Computed mean nearest-neighbour distance and work function of films with (001) faces that contain silicon

The table below lists the mean nearest-neighbour distance and work function of 16 films with (001) faces that contain silicon, calculated with PBEsol in GPAW 26.7.0.

| crystal | crystal structure | film | mean nearest-neighbour distance (Å) | work function (eV) |
|---|---|---|---|---|
| CoPtSiGe(001) | P2_1 | 11.0 Å | 2.359 | 5.18 |
| SiP2(001) | Pa-3 | 11.4 Å | 2.224 | 5.03 |
| VW2Si6(001) | Immm | 19.0 Å | 2.552 | 4.91 |
| TiMoSi4(001) | P2/c | 5.9 Å | 2.456 | 4.80 |
| Si(001) | I4_1/amd | 8.6 Å | 2.439 | 4.76 |
| Fe2SiGe(001) | P2_1 | 4.5 Å | 2.313 | 4.57 |
| WMoSi4(001) | I4_1/amd | 11.7 Å | 2.548 | 4.49 |
| MoSi2(001) | – | 8 Å, Si at the surface | 2.524 | 4.46 |
| ZrSi2(001) | Cmcm | 9.1 Å | 2.528 | 4.35 |
| HfTa2Si4Ge2(001) | C222 | 13.4 Å | 2.610 | 4.31 |
| ZrSi(001) | Pnma | 7.9 Å | 2.552 | 3.96 |
| SrSi2(001) | P4_132 | 9.7 Å | 2.633 | 3.60 |
| ZrSiGe(001) | C2/c | 11.3 Å | 2.616 | 3.59 |
| Sr2Ca3Si5(001) | – | 10 Å, Sr at the surface | 2.736 | 2.85 |
| BaSi(001) | Cmcm | 22.5 Å | 2.886 | 2.46 |
| Ba2Ca3Si5(001) | – | 10 Å, Ba at the surface | 2.736 | 2.19 |

A larger work function mostly went together with a smaller mean nearest-neighbour distance. The trend did not hold for VW2Si6(001) compared with MoSi2(001). Although VW2Si6(001) had the larger work function (4.91 eV versus 4.46 eV), its mean nearest-neighbour distance (2.552 Å) was larger than that of MoSi2(001) (2.524 Å). The tendency likewise did not hold for TiMoSi4(001) and Fe2SiGe(001). The work function of TiMoSi4(001) was larger at 4.80 eV, compared with 4.57 eV for Fe2SiGe(001), while its mean nearest-neighbour distance was larger, at 2.456 Å compared with 2.313 Å. The upper end of the mean nearest-neighbour distance range was 2.886 Å, for BaSi(001). The lower end was 2.224 Å, for SiP2(001).